## Computed band gaps in crystals of space group Pnma

For this exercise I calculated the band gaps of 9 crystals of space group Pnma with PBEsol+D3(BJ), running GPAW, and collected the results in the table below. I took crystal structures that had already been relaxed with PBE. Unlike the other columns, the mean atomic mass needs no calculation beyond the formula.

```
crystal  band gap (eV)  mean atomic mass (u)
CaCO3             4.69                  20.0
BaCO3             4.22                  39.5
KNaTe             1.87                  63.2
BiSeCl            1.43                 107.8
BiSbSe3           0.85                 113.5
SrI2              3.67                 113.8
CsI3              1.84                 128.4
Bi2Se3            0.86                 131.0
Bi2Te3            0.53                 160.2
```

On the whole, mean atomic mass falls as band gap rises in this table, though not in every case. There are exceptions, such as SrI2 and BiSeCl: SrI2 has the larger band gap (3.67 eV against 1.43 eV), yet its mean atomic mass is higher (113.8 u against 107.8 u). The same happens with CsI3 and BiSbSe3. Although the band gap of CsI3 is larger than that of BiSbSe3 (1.84 eV and 0.85 eV), the mean atomic mass of CsI3 is higher: 128.4 u compared with 113.5 u. Averaged over the 4 crystals that contain bismuth, the band gap is 0.92 eV, against 3.26 eV for the rest. The largest band gap in the table belongs to CaCO3 (4.69 eV), the smallest to Bi2Te3 (0.53 eV).